For 12 crystals of space group P-1 that contain chlorine, minimum direct gap, volume per atom and lattice parameter b were computed with HSE06+D3, using VASP, and are collected below. For reference, the mean atomic mass is read off the formula rather than calculated.

| crystal | minimum direct gap (eV) | mean atomic mass (u) | volume per atom (Å³) | b (Å) |
|---|---|---|---|---|
| HgH14C14N2Cl2O | 3.0 | 14.6 | 11.204 | 9.24 |
| H5C9SClO | 2.1 | 11.6 | 11.509 | 8.83 |
| HC4NCl | 2.4 | 14.1 | 13.163 | 6.17 |
| PdH12C12N2Cl4 | 2.5 | 14.0 | 11.758 | 7.14 |
| H5SeC9ClO | 1.9 | 14.3 | 11.815 | 8.89 |
| GaHgCl4 | 4.1 | 68.7 | 29.393 | 6.72 |
| ZnH14C14N2Cl2O | 2.9 | 10.7 | 10.840 | 9.09 |
| C4S3Cl4 | 3.3 | 26.0 | 22.631 | 8.06 |
| TeH5C9ClO | 1.6 | 17.2 | 12.531 | 9.08 |
| HgH4C3NCl2 | 4.3 | 29.6 | 14.393 | 8.10 |
| CdH14C14N2Cl2O | 2.9 | 12.0 | 11.230 | 9.25 |
| H2C9S2N2Cl2 | 2.1 | 16.1 | 14.218 | 7.92 |

As a rule, though with exceptions, the lattice parameter b is smaller in crystals whose volume per atom is larger. An exception is C4S3Cl4 against HC4NCl. Its volume per atom is larger (22.631 Å³ against 13.163 Å³), yet its lattice parameter b is larger (8.06 Å against 6.17 Å). A further pair goes against the trend as well. Compared with PdH12C12N2Cl4, HgH4C3NCl2 has the larger volume per atom, 14.393 Å³ against 11.758 Å³, but its lattice parameter b, at 8.10 Å, is larger than the 7.14 Å of PdH12C12N2Cl4. Mean lattice parameter b: 9.06 Å for the 6 crystals that contain oxygen, 7.35 Å for all others.